### The density and lattice parameter a of crystals of space group P4mm that contain carbon from calculation

The following table reports calculated values of the density and lattice parameter a for 12 crystals of space group P4mm that contain carbon, obtained at the MACE-MPA-0 level in MACE. Unlike the other entries, the mean atomic mass is taken from the formula rather than from the calculations.

```
crystal      density (g/cm³)  a (Å)  mean atomic mass (u)
Hf3TiCN3               11.62   3.19                    80
Hf3TiC2N2              11.34   3.21                    79
Nb2Cr2CN                7.58   3.11                    53
ZrNbCN                  7.31   3.23                    53
Mg2Co3Ni3C2             6.50   3.79                    43
GdB5C                   5.56   4.12                    32
ScMnBC                  4.65   3.39                    31
KIn2SbC                 4.56   4.59                    81
YB5C                    3.82   4.12                    22
Ca2LaPC                 3.52   4.65                    52
NaTi2AsC                3.43   4.00                    41
NaTi2PC                 2.78   3.97                    32
```

On the whole, the density and the lattice parameter a move in opposite directions: where the density is higher, the lattice parameter a is usually smaller. A counterexample is provided by KIn2SbC, whose density is higher than that of NaTi2PC (4.56 g/cm³ against 2.78 g/cm³) while its lattice parameter a is larger (4.59 Å against 3.97 Å). With almost matching densities of 4.65 g/cm³ and 4.56 g/cm³, ScMnBC and KIn2SbC nonetheless differ distinctly in lattice parameter a (3.39 Å versus 4.59 Å).

Calculations of this kind do not show whether all of these crystals can be made, and some of them exist only on paper.